**Elastic constant C12, Young's modulus and Debye temperature of crystals of the Cu3Au type**

We consider 18 crystals of the Cu3Au type. Their elastic constant C12, Young's modulus and Debye temperature were calculated at the PBEsol level with VASP 6.6.1 and are listed in the table.

| crystal | C12 (GPa) | Young's modulus (GPa) | elastic Debye temperature (K) |
|---|---|---|---|
| YSn3 | 58 | 57.5 | 194 |
| ThSn3 | 63 | 92.2 | 218 |
| NiPt3 | 222 | 261.4 | 317 |
| MgAu3 | 122 | 82.1 | 183 |
| Pt3Ge | 210 | 155.9 | 239 |
| Ru3W | 260 | 477.4 | 496 |
| LaGe3 | 54 | 114.6 | 305 |
| Al3Cu | 62 | 104.6 | 424 |
| Zn3Ni | 120 | 130.9 | 346 |
| CoPd3 | 174 | 209.5 | 366 |
| CdPt3 | 199 | 174.3 | 249 |
| CaSn3 | 39 | 61.8 | 218 |
| PdRh3 | 209 | 334.0 | 445 |
| La3In | 33 | 54.8 | 182 |
| ThRh3 | 146 | 226.8 | 331 |
| TiIr3 | 249 | 472.8 | 438 |
| ThPt3 | 163 | 151.8 | 220 |
| Pd3Ru | 198 | 260.9 | 391 |

In general, the Young's modulus is higher where the elastic constant C12 is higher, with some exceptions. Compared with LaGe3, MgAu3 has a higher elastic constant C12 (122 GPa versus 54 GPa) but a Young's modulus that is lower (82.1 GPa versus 114.6 GPa), contrary to the general tendency. The elastic constant C12 hardly distinguishes Pt3Ge from PdRh3, with 210 GPa and 209 GPa. Their Young's moduli, however, are 155.9 GPa and 334.0 GPa. The highest elastic constant C12 in the table belongs to Ru3W (260 GPa), and the lowest to La3In (33 GPa). A mean elastic constant C12 of 53 GPa is found for the 3 crystals that contain tin, compared with 161 GPa for the rest.